In the table below, 18 crystals of three elements are listed together with their bulk modulus, Young's modulus and transverse speed of sound, which were calculated with MACE-MPA-0 using MACE 0.3.16.

```
crystal,structure,bulk modulus (GPa),Young's modulus (GPa),transverse speed of sound (km/s)
Zr3C2N,P-3m1,264,445.3,5.213
YSc3B8,P6/mmm,209,393.6,6.359
HfW3Si5,Cm,225,299.6,3.287
NbWMo2,P2/m,302,294.4,3.042
CoCuW6,Pm-3,244,279.6,2.499
Mg4ZnO5,I4/m,154,250.3,4.963
Mg3ZnO4,Cmmm,154,238.6,4.726
Al5CoNi4,Cmmm,174,199.9,3.578
BiSbO4,Cmmm,145,151.2,2.773
ScIn2N3,Cmc2_1,113,121.1,2.854
NbAlO4,I4_1/a,178,113.1,2.839
Al8P7N,R3m,98,94.9,3.856
Pd5PtC2,C2,148,93.0,1.706
Pt2PbO3,Cmmm,90,67.0,1.477
GaInAs2,P-4m2,56,64.3,2.179
AlAg6Sn,Pmm2,74,56.5,1.513
In3SbAs2,P3m1,46,47.9,1.837
Ag4TeSe5,I4/m,49,46.6,1.569
```

A higher Young's modulus tends to go with a higher bulk modulus in this table. Mg4ZnO5 and NbAlO4 run against this tendency. Although Mg4ZnO5 has the higher Young's modulus (250.3 GPa, compared with 113.1 GPa for NbAlO4), its bulk modulus of 154 GPa is lower than the 178 GPa of NbAlO4. Another deviation is observed for YSc3B8 relative to NbWMo2. The Young's modulus of YSc3B8 is higher (393.6 GPa versus 294.4 GPa), whereas the bulk modulus of YSc3B8, at 209 GPa, is lower than that of NbWMo2, at 302 GPa. For the 3 crystals that contain tungsten, the mean Young's modulus is 291.2 GPa. For the remaining crystals it is 158.9 GPa. In this set, the Young's modulus is highest for Zr3C2N and lowest for Ag4TeSe5, with values of 445.3 GPa and 46.6 GPa.